### Crystals of space group P6_3/mmc: formation energy and density of states near the Fermi level

For 9 crystals of space group P6_3/mmc, we calculated formation energy and density of states near the Fermi level with PBE in VASP. The results are in the table. Unlike the other columns, the mean atomic mass follows directly from the formula.

| crystal | mean atomic mass (u) | formation energy (eV/atom) | DOS within 0.2 eV of the Fermi level (states/eV per atom) |
|---|---|---|---|
| YMgGe | 61.95 | -0.538 | 0.48 |
| ScCd3 | 95.55 | -0.223 | 0.63 |
| TaInS2 | 89.97 | -0.867 | 0.38 |
| ReB2 | 69.28 | -0.420 | 0.21 |
| PdSi2 | 54.20 | 0.128 | 0.43 |
| HfNi3 | 88.64 | -0.528 | 0.26 |
| ZrWN2 | 75.77 | -0.746 | 0.48 |
| Ag2Hg | 138.78 | 0.079 | 0.31 |
| Li2Ga | 27.87 | -0.211 | 0.34 |

The formation energy is highest for PdSi2, with 0.128 eV/atom, and lowest for TaInS2, with -0.867 eV/atom. There is no clear trend between formation energy and mean atomic mass among these crystals.